**Poisson's ratio and density of crystals that contain lead**

Using PET-OMAD-S in UPET, we obtained the Poisson's ratio and density of 13 crystals that contain lead. The table shows them. The column for mean atomic mass is derived from the formula rather than calculated.

| crystal | structure | Poisson's ratio | density (g/cm³) | mean atomic mass (u) |
|---|---|---|---|---|
| CsPbI3 | cubic perovskite | 0.3185 | 4.92 | 144.16 |
| Pb2SeS | Fd-3m | 0.2915 | 8.06 | 131.36 |
| Si5Ge6Pb | C2 | 0.2751 | 4.80 | 65.28 |
| Si3Ge5Pb2 | Imm2 | 0.2847 | 5.78 | 86.18 |
| IrPb | NiAs type | 0.3669 | 15.97 | 199.71 |
| La2CdPb | Amm2 | 0.3211 | 7.82 | 149.36 |
| SiGe4SnPb2 | I-4 | 0.3197 | 6.34 | 106.46 |
| PtPbTeSe | P4/mmm | 0.3608 | 10.59 | 152.21 |
| Pb3As2O8 | C2 | 0.2377 | 7.49 | 69.19 |
| KPb3 | R-3m | 0.2854 | 8.53 | 165.17 |
| HgPbTeS | P4/mmm | 0.3306 | 8.74 | 141.86 |
| LiPb | CsCl type | 0.3289 | 8.23 | 107.07 |
| WPb2 | P6_222 | 0.3427 | 15.24 | 199.41 |

The Poisson's ratio ranges from 0.2377 for Pb3As2O8 to 0.3669 for IrPb. In most cases, a higher density goes with a higher Poisson's ratio. Pb3As2O8 and CsPbI3 go against this trend. The density of Pb3As2O8 is higher (7.49 g/cm³ against 4.92 g/cm³). Yet its Poisson's ratio is lower: 0.2377 against 0.3185.